## Maximum atomic spin moment and gap between filled and empty levels of point defects in crystals that contain germanium

The table summarizes the maximum atomic spin moment and gap between filled and empty levels computed for 8 point defects in crystals that contain germanium, using the PBE+D3 method as implemented in SIESTA. All calculations were carried out on structures previously relaxed with PBE.

| crystal | crystal structure | defect | max. spin moment of an atom (μB) | gap between filled and empty levels (eV) |
|---|---|---|---|---|
| NaLiSi2Ge2N6 | Cm | 16.7% C | 0.726 | 0.59 |
| MgGe2O5 | Pc | P-doped, cell of 32 atoms | 0.638 | 0.48 |
| Si5GeN8 | Pm | C-doped, cell of 28 atoms | 0.552 | 0.44 |
| SiGeO4 | P2/c | Ge vacancy, cell of 23 atoms | 0.548 | 0.00 |
| Mg4SiGeO8 | P3m1 | 12.5% Ag | 0.445 | 0.00 |
| Mg2GeSnO6 | R3 | Mg vacancy (site 1 of 2), cell of 39 atoms | 0.332 | 0.03 |
| Ge2SiN4 | I-42d | Bi-doped, cell of 28 atoms | 0.179 | 0.00 |
| SiGeS4 | I-4 | B-doped, cell of 30 atoms | 0.153 | 0.00 |

As a general tendency, crystals whose gap between filled and empty levels is larger also have a larger maximum atomic spin moment. One counterexample is found in the Mg vacancy in Mg2GeSnO6, whose gap between filled and empty levels is larger than that of the Ge vacancy in SiGeO4 (0.03 eV against 0.00 eV) while its maximum atomic spin moment is smaller (0.332 μB against 0.548 μB). Among the crystals listed, NaLiSi2Ge2N6 with 16.7% C exhibits the largest maximum atomic spin moment, at 0.726 μB, while B-doped SiGeS4 exhibits the smallest, at 0.153 μB.